Computed mean nearest-neighbour distance, layer spacing and interlayer binding energy of sheets that contain selenium

Using UPET 0.3.1 with PET-OMAD-S+D3(BJ), we computed the mean nearest-neighbour distance, layer spacing and interlayer binding energy of 16 sheets that contain selenium. The results are listed in the table.

```
crystal	form	mean nearest-neighbour distance (Å)	layer spacing (Å)	binding energy of the two layers (J/m²)
PtSe2	parallel, Se over Pt	2.486	5.181	0.787
ZrSeS	turned 180°, S over S	2.574	5.756	0.641
MoSeS	parallel, Se over Mo	2.423	5.985	0.869
MoSe2	turned 180°, Se over Mo	2.503	6.212	0.839
SiSeS	parallel, Se over S	2.351	6.308	0.346
SnSeS	parallel, S over Se	2.613	6.509	0.312
ZnSnSe2	parallel, Se over a hollow	2.528	7.616	0.536
GaSe	parallel, Se over a hollow	2.428	7.705	0.469
GaInSe2	turned 180°, Se over Ga	2.537	7.963	0.478
GaInTeSe	parallel, Se over a hollow	2.610	8.052	0.497
In2SeS	parallel, Se over S	2.567	8.687	0.301
InBiTe2Se	parallel, Te over Se	2.918	9.412	0.710
ScSbTe2Se	turned 180°, Se over Sc	2.814	9.660	0.680
Bi2Te2Se	turned 180°, Te over Se	3.010	9.880	0.644
Sb2TeSeS	parallel, Te over S	2.824	10.231	0.412
Sb2TeSe2	turned 180°, Se over Se	2.839	10.338	0.396
```

The largest layer spacing in the table was found for Sb2TeSe2, at 10.338 Å, while the smallest layer spacing was that of PtSe2, at 5.181 Å. When the crystals were compared, those with a larger mean nearest-neighbour distance mostly also had a larger layer spacing. An exception to this was ZrSeS: its mean nearest-neighbour distance (2.574 Å) was larger than that of GaSe (2.428 Å), but its layer spacing (5.756 Å) was smaller than that of GaSe (7.705 Å). Another exception was PtSe2 compared with SiSeS. With 2.486 Å, PtSe2 had the larger mean nearest-neighbour distance (against 2.351 Å for SiSeS), yet we obtained a smaller layer spacing for PtSe2, 5.181 Å against 6.308 Å. ZrSeS and In2SeS had almost the same mean nearest-neighbour distance (2.574 Å and 2.567 Å), but their layer spacing differed clearly, at 5.756 Å and 8.687 Å. For the 6 crystals that contain tellurium, the mean layer spacing came to 9.595 Å, compared with 6.792 Å for all the others.